PBE calculations in VASP gave the distance to the site's neighbours and density of states near the Fermi level listed here for 7 point defects in crystals that contain platinum.

| crystal | crystal structure | defect | mean distance to neighbours (Å) | DOS within 0.4 eV of the Fermi level (states/eV per atom) |
|---|---|---|---|---|
| PtSn | NiAs type | 12.5% Ag | 2.83 | 0.42 |
| Al2CoPt | P4/mmm | 25% Pd | 2.79 | 0.41 |
| PtBi2 | P31m | In-doped, cell of 27 atoms | 2.79 | 0.44 |
| Pt | fcc | Ru-doped, cell of 27 atoms | 2.78 | 1.56 |
| FePt | P4/mmm | 6.25% Au, +1.6% biaxial strain in the (001) plane | 2.75 | 0.78 |
| LaPt5 | P6/mmm | 6.67% Cu | 2.69 | 0.67 |
| Fe3Pt | Cu3Au type | 8.33% Co | 2.62 | 1.04 |

The highest density of states near the Fermi level belongs to Ru-doped Pt (1.56 states/eV per atom), the lowest to Al2CoPt with 25% Pd (0.41 states/eV per atom). Broadly, density of states near the Fermi level and distance to the site's neighbours run opposite, so a higher density of states near the Fermi level usually means a smaller distance to the site's neighbours. Compare Ru-doped Pt and LaPt5 with 6.67% Cu: the density of states near the Fermi level is 1.56 states/eV per atom against 0.67 states/eV per atom, so higher for Ru-doped Pt, but the distance to the site's neighbours of Ru-doped Pt, 2.78 Å, is larger than the 2.69 Å of LaPt5 with 6.67% Cu.